## Results for crystals of space group Pnma that contain oxygen, density and mean nearest-neighbour distance

The table below lists the density and mean nearest-neighbour distance of 18 crystals of space group Pnma that contain oxygen, all calculated with SevenNet-0 in SevenNet 0.13.0.

```
crystal  density (g/cm³)  mean nearest-neighbour distance (Å)
LiScO2              2.90                                 2.02
ScHO2               3.20                                 1.46
SrCO3               3.63                                 1.56
Al2O3               4.03                                 1.89
In2SiO5             5.04                                 1.81
V2O3                5.04                                 2.04
CaRuO3              5.35                                 2.08
ZnSiO3              5.49                                 1.85
VCdAgO4             5.65                                 1.91
Y2O3                5.71                                 2.29
ZnGeO3              6.36                                 1.95
LaInO3              6.92                                 2.23
BiBrO               7.37                                 2.50
SrHfO3              7.51                                 2.18
PbZrO3              7.88                                 2.22
LaLuO3              8.17                                 2.24
LuInO3              8.62                                 2.15
HfPbO3             10.19                                 2.20
```

There is a general tendency for the mean nearest-neighbour distance to be larger where the density is higher, with some exceptions. The trend breaks for LuInO3 relative to Y2O3, where a higher density (8.62 g/cm³ rather than 5.71 g/cm³) comes with a mean nearest-neighbour distance that is smaller, namely 2.15 Å rather than 2.29 Å. HfPbO3 versus BiBrO breaks the pattern too. Although HfPbO3 is the one with the higher density (10.19 g/cm³, where BiBrO has 7.37 g/cm³), its mean nearest-neighbour distance is smaller, with 2.20 Å for HfPbO3 compared with 2.50 Å for BiBrO.